The following table contains maximum gap near the Fermi level and maximum atomic spin moment for 16 point defects in crystals that contain nitrogen. The values were calculated with VASP at the PBE0 level. Prior to these calculations, all structures were relaxed using r2SCAN.

<table>
<tr><th>crystal</th><th>crystal structure</th><th>defect</th><th>max. gap near the Fermi level (eV)</th><th>max. spin moment of an atom (μB)</th></tr>
<tr><td>Ga5InN6</td><td>P3m1</td><td>N vacancy (site 5 of 6), cell of 47 atoms</td><td>1.78</td><td>0.11</td></tr>
<tr><td>SiGeSnN4</td><td>Imma</td><td>Ga-doped, cell of 28 atoms</td><td>2.49</td><td>0.12</td></tr>
<tr><td>SiGeN2O</td><td>Cc</td><td>16.7% Ga</td><td>4.63</td><td>0.22</td></tr>
<tr><td>Sc4InN5</td><td>R-3m</td><td>Sc vacancy (site 2 of 2), cell of 29 atoms</td><td>1.13</td><td>0.26</td></tr>
<tr><td>InAlN2</td><td>R3m</td><td>C-doped, cell of 28 atoms</td><td>1.14</td><td>0.27</td></tr>
<tr><td>AlBN2</td><td>P3m1</td><td>N vacancy (next to 1 B), cell of 35 atoms</td><td>2.83</td><td>0.28</td></tr>
<tr><td>Li5NCl2</td><td>R-3m</td><td>C-doped, cell of 32 atoms</td><td>1.46</td><td>0.37</td></tr>
<tr><td>Zr3Sn3N8</td><td>R-3m</td><td>Zr vacancy (6-fold site), cell of 27 atoms</td><td>1.68</td><td>0.43</td></tr>
<tr><td>MgSiN2</td><td>I-42d</td><td>N interstitial, cell of 33 atoms</td><td>3.12</td><td>0.46</td></tr>
<tr><td>AlN</td><td>wurtzite</td><td>Al vacancy, cell of 35 atoms</td><td>3.10</td><td>0.47</td></tr>
<tr><td>BN</td><td>wurtzite</td><td>B vacancy, cell of 47 atoms</td><td>4.53</td><td>0.48</td></tr>
<tr><td>GaInN2</td><td>I-42d</td><td>Ga vacancy, cell of 31 atoms</td><td>0.82</td><td>0.50</td></tr>
<tr><td>Si3N4</td><td>P6_3/m</td><td>Li-doped, cell of 42 atoms</td><td>3.84</td><td>0.53</td></tr>
<tr><td>AlIn2N3</td><td>P3m1</td><td>In vacancy (site 2 of 2), cell of 23 atoms</td><td>2.00</td><td>0.59</td></tr>
<tr><td>Si5GeN8</td><td>Pm</td><td>Si vacancy (site 4 of 5), cell of 27 atoms</td><td>2.69</td><td>0.63</td></tr>
<tr><td>Si3Ge3N8</td><td>Cc</td><td>Si vacancy (site 1 of 3), cell of 27 atoms</td><td>2.09</td><td>0.70</td></tr>
</table>

For these crystals, the maximum gap near the Fermi level cannot be judged from the maximum atomic spin moment, as no clear trend is seen. Of all entries, the maximum atomic spin moment is largest for the Si vacancy in Si3Ge3N8 (0.70 μB) and smallest for the N vacancy in Ga5InN6 (0.11 μB).